The volume per atom, net spin moment per atom outside the frozen 4f shells and band gap on the k-point mesh of 6 crystals that contain manganese were calculated with PBE+U, using VASP 6.6.1, and are given in the table. A gap below 0.1 eV counts as zero.

| crystal | volume per atom (Å³) | net moment per atom, without frozen 4f (μB) | gap on the k-point mesh (eV) |
|---|---|---|---|
| BaPrMn2O6 (P4/mmm) | 12.26 | 0.700 | 0.00 |
| Sm2MnCoO6 (P2_1/c) | 11.67 | 0.600 | 1.30 |
| Pr2MnRhO6 (P2_1/c) | 12.55 | 0.400 | 0.38 |
| TmMn3Fe4O12 (Immm) | 10.58 | 0.200 | 1.28 |
| NdEu2Mn6Si6 (I4/mmm) | 16.86 | 0.175 | 0.00 |
| EuEr2Mn9 (R-3m) | 16.04 | 0.088 | 0.00 |

Volume per atom tends to be smaller where band gap on the k-point mesh is larger. Compare Sm2MnCoO6 and TmMn3Fe4O12. Sm2MnCoO6 has a larger band gap on the k-point mesh (1.30 eV vs 1.28 eV), but its volume per atom is larger: 11.67 Å³ vs 10.58 Å³.